Table entries give the median optical transition energy and onset of strong absorption for 10 crystals of three elements. These values come from rev-vdW-DF2 calculations carried out in VASP.

| crystal | median optical transition energy (eV) | onset of absorption above 10 per μm (eV) |
|---|---|---|
| NbAlF8 (Amm2) | 10.4 | 5.72 |
| NbGaF8 (Cmmm) | 9.5 | 5.41 |
| GeSnO3 (R-3) | 6.5 | 2.94 |
| Lu2Ge2O5 (P-3m1) | 4.9 | 2.30 |
| Hg4Se3S (Cm) | 3.5 | 1.94 |
| SiSbS3 (R-3) | 3.6 | 1.90 |
| PdGeS3 (C2/m) | 3.8 | 1.87 |
| ScFeO3 (P4mm) | 4.3 | 1.56 |
| BiFeO3 (P4mm) | 3.8 | 1.36 |
| LaFeO3 (P4mm) | 1.4 | 0.85 |

- A higher median optical transition energy usually goes together with a higher onset of strong absorption in this table.
- ScFeO3 and Hg4Se3S run against this tendency. ScFeO3 has the higher median optical transition energy (4.3 eV against 3.5 eV), yet its onset of strong absorption is lower (1.56 eV against 1.94 eV).
- Averaged over the 3 crystals that contain iron, the onset of strong absorption is 1.26 eV. The remaining crystals average 3.15 eV.